Here are the effective electron mass, volume per atom and band gap I got for 11 crystals that contain rubidium. All values were calculated in VASP with PBEsol.

| crystal | structure | electron mass (mₑ) | volume per atom (Å³) | band gap (eV) |
|---|---|---|---|---|
| RbCdBr3 | P6_3mc | 0.30 | 32.685 | 2.7 |
| Rb4IBr3 | Pm-3m | 0.36 | 42.538 | 4.0 |
| CsRbAu2Te2 | P2/m | 0.37 | 37.085 | 1.0 |
| Rb4SiO4 | P-1 | 0.42 | 19.826 | 2.7 |
| RbCl | rock salt | 0.42 | 35.015 | 4.9 |
| Rb2AgSbO4 | P2_1/m | 0.44 | 20.632 | 1.0 |
| Rb2SnBrCl5 | I4mm | 0.44 | 29.450 | 2.1 |
| CsRbMg2F6 | P4/mmm | 0.45 | 13.941 | 7.0 |
| RbSeCF3 | P2_1/c | 0.47 | 21.430 | 3.7 |
| Rb2Al2Sb2O7 | P-3m1 | 0.72 | 18.060 | 3.5 |
| Rb2Al2As2O7 | Imm2 | 1.16 | 17.924 | 3.5 |

The smallest volume per atom belonged to CsRbMg2F6 (13.941 Å³) and the largest volume per atom to Rb4IBr3 (42.538 Å³). Crystals with a larger effective electron mass mostly had a smaller volume per atom.

This did not hold for CsRbAu2Te2 compared with RbCdBr3. With a larger effective electron mass of 0.37 mₑ against 0.30 mₑ, CsRbAu2Te2 still had a larger volume per atom, 37.085 Å³ against 32.685 Å³. The 3 crystals that contain bromine had a mean volume per atom of 34.891 Å³, against 22.989 Å³ for the rest.